A computational survey of minimum optical phonon frequency, maximum zone-centre phonon frequency without LO shift and volume per atom in crystals that contain scandium

The table below summarises the minimum optical phonon frequency, maximum zone-centre phonon frequency without LO shift and volume per atom of 17 crystals that contain scandium. All values were obtained from PET-MAD-S 1.6 calculations performed in UPET 0.3.1.

| crystal | structure | min. optical phonon at Γ (cm⁻¹) | max. phonon at Γ, no LO shift (cm⁻¹) | volume per atom (Å³) |
|---|---|---|---|---|
| ScAl3B2N6 | P3m1 | -74.5 | 1142 | 9.5 |
| ScNbH2 | Pmmm | 190.3 | 1485 | 11.6 |
| Sc2InN3 | Immm | 149.0 | 557 | 11.8 |
| Sc2TaBiN4 | P-6m2 | -31.8 | 666 | 12.2 |
| Y2Sc3N5 | Immm | 139.8 | 624 | 12.7 |
| ScAuC | P6_3mc | -570.5 | 461 | 15.1 |
| ScInN2 | I-42d | 139.2 | 597 | 15.1 |
| Na2ScAgF6 | Fm-3m | -140.0 | 570 | 16.1 |
| ScTlF4 | P4/mmm | -53.6 | 512 | 17.8 |
| ScGaGeS4 | I-4m2 | -110.0 | 327 | 19.5 |
| Sc3InB | Pm-3m | 119.4 | 465 | 20.6 |
| Sc2AuSn | F-43m | 79.5 | 188 | 20.9 |
| NaScBi2Sb2 | Amm2 | 22.8 | 165 | 28.0 |
| ScAg3Cl4F2 | I4/mmm | -49.4 | 582 | 28.1 |
| ScCuTe2 | I-42d | 45.0 | 236 | 30.3 |
| ScGeSbTe4 | I-4m2 | -117.3 | 191 | 30.8 |
| ScGe4Bi3Te10 | Pm | -90.3 | 207 | 32.6 |

In broad terms, the volume per atom tends to be smaller where the maximum zone-centre phonon frequency without LO shift is higher. One exception is ScAg3Cl4F2 relative to ScAuC. The maximum zone-centre phonon frequency without LO shift is 582 cm⁻¹ for ScAg3Cl4F2 and 461 cm⁻¹ for ScAuC, but the volume per atom of ScAg3Cl4F2, 28.1 Å³, is larger than the 15.1 Å³ of ScAuC. Sc2AuSn and ScGeSbTe4 have nearly the same maximum zone-centre phonon frequency without LO shift (188 cm⁻¹ and 191 cm⁻¹) but clearly different values of the volume per atom (20.9 Å³ and 30.8 Å³).

In the table of phonon frequencies, a negative value represents an imaginary frequency. Its presence shows that the structure, as given, is not stable.